Current results on minimum direct gap and formation energy for crystals of space group Cm

The table below lists the minimum direct gap and formation energy I have calculated so far for 8 crystals of space group Cm, using r2SCAN in GPAW. The mean atomic mass column is taken from the formulas and not from any of the runs. Some of these crystals exist only on paper, and calculations of this kind cannot show whether each of them can be made.

```
crystal       minimum direct gap (eV)  mean atomic mass (u)  formation energy (eV/atom)
Al2In4Sb3As3                    0.185                 91.94                      -0.312
MgPb4Se2S3                      1.325                110.72                      -0.832
Mg2Zn3O5                        2.104                 32.47                      -2.108
MgZnSe2                         2.616                 61.91                      -1.150
In5As2P3                        0.593                 81.69                      -0.388
GeBi2Te2S2                      0.449                115.70                      -0.160
AlIn3Sb4                        0.469                107.31                      -0.248
Al8AsP7                         1.890                 31.72                      -0.738
```

Among these results, Mg2Zn3O5 has the lowest formation energy (-2.108 eV/atom) and GeBi2Te2S2 the highest formation energy (-0.160 eV/atom). Broadly, a crystal with a larger minimum direct gap has a lower formation energy in these results. The trend fails for MgZnSe2 and Mg2Zn3O5. MgZnSe2 leads in minimum direct gap, 2.616 eV to 2.104 eV, and yet its formation energy of -1.150 eV/atom is higher than the -2.108 eV/atom of Mg2Zn3O5.